### Results for crystals of space group P2/m: density of states near the Fermi level, mean nearest-neighbour distance and density

In the table that follows, 11 crystals of space group P2/m are listed together with their density of states near the Fermi level, mean nearest-neighbour distance and density. These values were not measured but calculated, with optB88-vdW in SIESTA. No calculation was needed for the mean atomic mass, which was obtained from the formula of each crystal.

| crystal | DOS within 0.2 eV of the Fermi level (states/eV per atom) | mean nearest-neighbour distance (Å) | density (g/cm³) | mean atomic mass (u) |
|---|---|---|---|---|
| ReSnS4 | 0.7 | 2.4437 | 5.7 | 72.19 |
| ReSnTe4 | 0.7 | 2.7785 | 7.6 | 135.89 |
| ReSnSe4 | 0.6 | 2.5889 | 7.0 | 103.47 |
| PtWSe4 | 0.6 | 2.5706 | 8.5 | 115.80 |
| TaWMo2 | 0.4 | 2.7602 | 14.1 | 139.17 |
| HfTiTa2N4 | 0.4 | 2.1966 | 12.4 | 80.54 |
| WSnSe4 | 0.3 | 2.6092 | 6.8 | 103.07 |
| TiSnSe2S2 | 0.3 | 2.5376 | 4.6 | 64.77 |
| HfTiCr2N4 | 0.3 | 2.1159 | 8.2 | 48.30 |
| TiSnS4 | 0.2 | 2.4956 | 3.8 | 49.14 |
| ScNbS4 | 0.1 | 2.4843 | 3.5 | 44.35 |

Where the mean atomic mass was higher, the density was mostly higher too. One exception was ReSnS4: its mean atomic mass was higher than that of HfTiCr2N4 (72.19 u against 48.30 u), yet its density, 5.7 g/cm³, was lower than the 8.2 g/cm³ of HfTiCr2N4. The lower density of ReSnS4 came from the space its atoms occupied. Its volume per atom of 20.9 Å³ exceeded the 9.8 Å³ of HfTiCr2N4 by enough to outweigh the heavier atoms of ReSnS4, as density is the mean atomic mass divided by that volume.